## Band gap and density of crystals of space group P-43m

The band gap and density of 13 crystals of space group P-43m are shown below. They were computed with the unnamed code at the HSE06 level.

```
crystal      band gap (eV)  density (g/cm³)
ScB3N4                 4.2              3.6
K5Li3O4                3.5              2.2
Mg3ZnTe4               2.8              4.1
Mg3CdTe4               2.7              4.2
Na3VTe4                2.0              2.4
Mg3HgTe4               2.0              4.8
Li3VTe4                1.8              3.4
Ga4SbP3                1.1              4.6
Zr3TiNi4Ge4            0.8              7.3
Ga4Sb3P                0.5              5.3
In7Au4Sb               0.0              9.8
Pt4Si5Ge3              0.0              9.5
Pt4Si3Ge5              0.0              9.9
```

The density of Pt4Si3Ge5 is 9.9 g/cm³. This is the highest value in the table. The density of K5Li3O4 is the lowest, at 2.2 g/cm³. The density and the band gap tend to move in opposite directions. A higher density usually goes with a smaller band gap.

The tendency does not hold for Mg3CdTe4 and Li3VTe4. The density of Mg3CdTe4 is higher: 4.2 g/cm³ against 3.4 g/cm³. But its band gap is larger: 2.7 eV against 1.8 eV. The 3 crystals that contain germanium have a mean density of 8.9 g/cm³. The others have a mean of 4.4 g/cm³. The series Mg3ZnTe4 4.1 g/cm³, Mg3CdTe4 4.2 g/cm³, Mg3HgTe4 4.8 g/cm³ shows a steady rise in the density down the group.